The table lists effective hole mass and volume per atom for 9 crystals that contain gallium. All values were calculated with PBEsol in Quantum ESPRESSO 7.5.

```
crystal              hole mass (mₑ)  volume per atom (Å³)
Al2GaBN4 (Pm)                  0.68                 9.490
AlGa2Sb2As (C222_1)            0.08                26.529
Al2Ga2Sb3As (P-4m2)            0.10                27.293
Ga2InP3 (Cm)                   0.23                21.736
AlGaIn2N4 (Pm)                 0.29                13.103
AlGaInN3 (Imm2)                0.36                12.285
GaIn2P3 (Imm2)                 0.14                23.452
ScAl4GaN6 (P3m1)               0.87                11.213
Ga6AsP5 (Cm)                   0.19                20.477
```

The effective hole mass ranges from 0.08 mₑ for AlGa2Sb2As to 0.87 mₑ for ScAl4GaN6. Compare volume per atom and effective hole mass. In most cases, the crystal with the larger volume per atom has the smaller effective hole mass. Compare Al2Ga2Sb3As with AlGa2Sb2As. Al2Ga2Sb3As has the larger volume per atom: 27.293 Å³ against 26.529 Å³. Its effective hole mass is larger, though: 0.10 mₑ against 0.08 mₑ. 4 crystals here contain nitrogen. Their mean effective hole mass is 0.55 mₑ. For the others, it is 0.15 mₑ.

A caveat: calculations of this kind cannot tell us if every crystal here can be made. Some are known only on paper.